The table lists the mean nearest-neighbour distance, density and formation energy of 17 crystals of three elements, calculated with PBE in GPAW. The column of mean atomic mass derives from composition alone.

```
crystal    structure  mean nearest-neighbour distance (Å)  density (g/cm³)  mean atomic mass (u)  formation energy (eV/atom)
CaMgB8        Pmn2_1                                 1.88              2.7                  15.1                     -0.2115
Y2Si2O7         C2/m                                 1.76              3.9                  31.5                     -3.1925
Hf2GeO6         C222                                 1.85              4.3                  58.4                     -2.6437
Ti8Si7Ge        P2/m                                 2.63              4.6                  40.8                     -0.5142
Ga4InAs5        Imm2                                 2.51              5.1                  76.8                     -0.3190
TiVC2          Fd-3m                                 2.11              5.3                  30.7                     -0.6842
ZrVH3           Cmcm                                 1.86              5.4                  29.0                     -0.2511
NbCuO3          R-3c                                 2.01              6.0                  40.9                     -1.8894
ZrMoS2          Pmm2                                 2.54              6.5                  62.8                     -0.9780
BaSrSn6        Fm-3m                                 3.49              6.5                 117.2                     -0.3697
CoSbS         Pmn2_1                                 2.35              6.8                  70.9                     -0.3648
Hf3TiO8        P-4m2                                 2.04              8.9                  59.3                     -3.2477
Ni3AgBi        P-6m2                                 2.51             10.0                  98.6                      0.3070
Ni4Pt2Si3       Amm2                                 2.34             10.2                  78.8                     -0.5453
W3Si2Ge4        Fmm2                                 2.66             11.2                  99.8                     -0.0452
Pd5PtGe3        Amm2                                 2.55             11.2                 105.0                     -0.5127
ZrTiIr4        F-43m                                 2.74             15.2                 151.3                     -0.5363
```

BaSrSn6 shows the largest mean nearest-neighbour distance of the set, 3.49 Å, and Y2Si2O7 the smallest, 1.76 Å. The mean atomic mass and the mean nearest-neighbour distance broadly increase together across the table. The trend does not hold for Ni4Pt2Si3 against Ti8Si7Ge. Although Ni4Pt2Si3 has a higher mean atomic mass, 78.8 u compared with 40.8 u, its mean nearest-neighbour distance of 2.34 Å is smaller than the 2.63 Å of Ti8Si7Ge. A further exception is Hf2GeO6, which has a higher mean atomic mass than TiVC2 (58.4 u against 30.7 u), yet its mean nearest-neighbour distance is smaller: 1.85 Å against 2.11 Å. Densities calculated with PBE are usually slightly low, because the volumes come out slightly larger than measured.